## Calculated gap between filled and empty levels and change in volume per atom of tin-doped crystals that contain germanium

The table lists the gap between filled and empty levels and change in volume per atom of 13 tin-doped crystals that contain germanium, calculated with PBEsol in the unnamed code.

| crystal | crystal structure | defect | gap between filled and empty levels (eV) | change in volume (%) |
|---|---|---|---|---|
| GeO2 | P4_12_12 | Sn-doped, cell of 24 atoms | 3.052 | 3.42 |
| MgGeP2 | I-42d | Sn-doped, cell of 32 atoms | 0.136 | 2.23 |
| Mg2GeO4 | spinel | Sn-doped, cell of 56 atoms | 3.000 | 1.51 |
| Ag2GeS3 | Cmc2_1 | Sn-doped, cell of 36 atoms | 0.315 | 1.50 |
| SiGe9 | I-4 | Sn-doped, cell of 40 atoms | 0.119 | 1.47 |
| In2SiGeO7 | Cm | Sn-doped, cell of 44 atoms | 2.319 | 1.44 |
| CdAg2GeTe4 | I-42m | Sn-doped, cell of 32 atoms | 0.000 | 1.26 |
| Al6Ge5 | R-3c | Sn-doped, cell of 44 atoms | 0.000 | 1.22 |
| Si9Ge5 | R3m | Sn-doped, cell of 42 atoms | 0.134 | 1.14 |
| Ge | P4_32_12 | Sn-doped, cell of 48 atoms | 0.570 | 0.90 |
| Na2Ge3P3 | C2/m | Sn-doped, cell of 48 atoms | 0.000 | 0.77 |
| ZnGeSb2 | I-42d | Sn-doped, cell of 32 atoms | 0.000 | -0.26 |
| Ga4GeSb2Se | I-42m | Sn-doped, cell of 40 atoms | 0.000 | -0.34 |

- The largest change in volume per atom in the table belongs to Sn-doped GeO2, at 3.42 %, and the smallest to Sn-doped Ga4GeSb2Se, at -0.34 %.
- Crystals with a larger gap between filled and empty levels mostly have a larger change in volume per atom as well.
- Sn-doped Ge and Sn-doped SiGe9 go against this tendency. The gap between filled and empty levels of Sn-doped Ge is larger (0.570 eV against 0.119 eV), yet its change in volume per atom is smaller: 0.90 % against 1.47 %.
- Although their gaps between filled and empty levels are close (3.052 eV for Sn-doped GeO2, 3.000 eV for Sn-doped Mg2GeO4), the change in volume per atom of Sn-doped GeO2 is 3.42 % and that of Sn-doped Mg2GeO4 is 1.51 %.
- The 3 crystals that contain oxygen have a mean change in volume per atom of 2.12 %, the others one of 0.99 %.